A table of minimum direct gap, density and volume per atom for crystals of four elements

The values in the table below are the minimum direct gap, density and volume per atom of 10 crystals of four elements, calculated with AM05 using SIESTA 5.4.2. The mean atomic mass is listed only for reference, since it follows from the formula rather than from the calculations.

```
crystal     structure  minimum direct gap (eV)  mean atomic mass (u)  density (g/cm³)  volume per atom (Å³)
Mg2ZnCdO4      P4/mmm                     2.19                 36.30             5.61                  10.7
SiGe3Sn2N8         Cm                     0.86                 42.53             6.41                  11.0
BaSrTi2O6      P4/mmm                     2.02                 41.67             5.64                  12.3
Li2NbVO6         Amm2                     2.25                 25.37             3.16                  13.3
ScGaIn4N6          P3                     0.96                 54.83             6.16                  14.8
NbPb2BiO6        Amm2                     1.76                 81.23             7.78                  17.3
Li4SiGeS6          P1                     2.55                 26.74             2.21                  20.1
Zn5TeSe2S2      I-4m2                     1.22                 67.66             4.93                  22.8
CsYCdSe3         Cmcm                     2.24                 95.19             4.98                  31.7
CsPbICl2       P4/mmm                     1.49                107.58             4.30                  41.5
```

The mean atomic mass and the volume per atom broadly go together here, so that a higher mean atomic mass usually comes with a larger volume per atom. Not every pair fits, though. SiGe3Sn2N8 has a mean atomic mass of 42.53 u and Li4SiGeS6 one of 26.74 u, so SiGe3Sn2N8 is the one with the higher mean atomic mass, and still its volume per atom of 11.0 Å³ is smaller than the 20.1 Å³ of Li4SiGeS6. CsPbICl2 comes out with the largest volume per atom in the table (41.5 Å³), and Mg2ZnCdO4 with the smallest volume per atom (10.7 Å³). Averaged over the 4 crystals that contain oxygen, the volume per atom is 13.4 Å³, compared with 23.6 Å³ for the rest.